Here we have 14 crystals of space group P4/mmm, and the table gives their density and volume per atom as we calculate them with PBE in GPAW 26.7.0.

```
crystal	density (g/cm³)	volume per atom (Å³)
Nb3Co12Mo	9.4	11.9
KTi2BiO6	6.0	12.2
Al3Co2Ru	6.7	12.4
Ca2NbBiO6	5.3	15.1
Al5Cu	3.5	15.6
Nb3Al5	5.2	16.5
Al4NiPd	4.6	16.5
Rb2Ge2H5Br	3.5	19.0
La2Al8Ru	4.4	20.5
InSn	7.1	27.5
CsCd4As3	5.8	28.8
Tl2BrCl	7.0	31.2
GeSnPb4	8.5	33.2
SnPbTe2	7.1	34.0
```

- Of all these crystals, Nb3Co12Mo shows the smallest volume per atom at 11.9 Å³, while SnPbTe2 reaches 34.0 Å³, the largest volume per atom here.
- In this table, density and volume per atom don't track each other in any clear way.
- The density follows from two numbers: the mean atomic mass and the volume per atom. Dividing the first, in u, by the second, in Å³, and multiplying by 1.6605 gives g/cm³.
- Among these crystals, 3 contain tin. Their volume per atom averages 31.6 Å³, compared with 18.2 Å³ for the others.

These calculations do not tell us whether all of these crystals can be made, and some of them exist only on paper.